The following table gives calculated ionisation energy, band gap and mean nearest-neighbour distance for 9 films that contain sulfur. The calculations used r2SCAN as implemented in the unnamed code.

```
crystal	crystal structure	film	ionisation energy (eV)	band gap (eV)	mean nearest-neighbour distance (Å)
AgSbS(100)	Pnma	12.3 Å	4.846	0.505	2.455
In2CS(11-20)	R3m	5.8 Å	4.846	0.587	2.241
Sn2SeS(11-20)	R-3m	8.4 Å	4.738	1.105	2.667
CdHgS2(100)	Pna2_1	14.3 Å	5.960	1.158	2.499
Ga10Hg5Se6S4(010)	–	9 Å, S at the surface	5.225	1.217	2.513
Ag2S(100)	P4_32_12	8.9 Å	5.681	1.221	2.448
Mg2AlAgS4(100)	I-42m	11.3 Å	6.489	2.002	2.302
Be3CdSeS3(11-20)	R3m	9.0 Å	5.618	2.244	2.155
Zr2SO3(010)	–	10 Å, S at the surface	7.247	2.567	2.175
```

Crystals with a higher ionisation energy generally have a larger band gap as well. One departure from the trend concerns CdHgS2(100) and Be3CdSeS3(11-20). The ionisation energy is 5.960 eV for CdHgS2(100) and 5.618 eV for Be3CdSeS3(11-20), while the band gap is 1.158 eV and 2.244 eV respectively, so the band gap of CdHgS2(100) is smaller.